### Results: maximum atomic spin moments of crystals that contain lithium

This page collects the maximum atomic spin moments of 8 crystals that contain lithium, as calculated with r2SCAN in VASP 6.6.1. Before these calculations, all structures had been relaxed using PBE+U. The mean atomic mass depends only on the formula, so it is not an outcome of the calculations.

```
crystal       structure  max. spin moment of an atom (μB)  mean atomic mass (u)
Li4MnF8              P2                               2.8                  18.1
LiVF5              C2/c                               1.0                  21.8
Na2LiNiO3      P4_2/mnm                               0.7                  22.8
Na6Li2Fe5O10         Cm                               3.6                  25.7
LiFeCuF6         P4_2nm                               4.3                  26.7
LiTi2Fe6O13          P1                               4.1                  29.4
Li4FeTe3O12          P2                               4.1                  32.9
LiMnBiF6           P321                               4.6                  42.8
```

The mean atomic mass and the maximum atomic spin moment go roughly together in this table, in that a higher mean atomic mass usually comes with a larger maximum atomic spin moment. One exception is Na2LiNiO3 against Li4MnF8: Na2LiNiO3 has the higher mean atomic mass (22.8 u against 18.1 u), yet its maximum atomic spin moment is smaller, at 0.7 μB compared with 2.8 μB. Averaged over the 4 entries that contain iron, the maximum atomic spin moment comes to 4.0 μB, against 2.3 μB for the remaining crystals.